# Band gap, electron affinity and ionisation energy of films with (100) faces

For 9 films with (100) faces I calculated the band gap, electron affinity and ionisation energy with LDA, using VASP 6.6.1. The results are in the table below. I used structures that had already been relaxed with HSE06.

```
crystal           crystal structure    film  band gap (eV)  electron affinity (eV)  ionisation energy (eV)
Cu2SiS3(100)                 Cmc2_1  10.8 Å          1.684                     3.8                    5.44
TeO2(100)                  P4_12_12  12.1 Å          2.944                     3.1                    6.01
Ag2SiSe3(100)                Cmc2_1  12.0 Å          1.055                     4.6                    5.62
Zn3Hg2Se5(100)                 Imm2   8.2 Å          1.081                     4.7                    5.76
SrAlGaSe4(100)               P4/nbm   3.8 Å          2.259                     3.7                    5.93
Al2AsP(100)                  Pmn2_1   7.9 Å          1.764                     4.1                    5.84
HfO2(100)                    P2_1/c  15.1 Å          3.616                     4.0                    7.58
Zn4BeTe2Se3(100)               Imm2   6.1 Å          1.416                     4.1                    5.52
Zn2GaNO2(100)                Cmc2_1   4.8 Å          1.605                     4.2                    5.76
```

As a rule, the higher the ionisation energy, the larger the band gap, although the trend is not strict. Zn3Hg2Se5(100) does not fit the trend. Compared with Cu2SiS3(100), its ionisation energy is higher (5.76 eV against 5.44 eV), while its band gap is smaller (1.081 eV against 1.684 eV). For the crystals that contain oxygen, 3 in all, the ionisation energy averages 6.45 eV. For the remaining ones it averages 5.68 eV.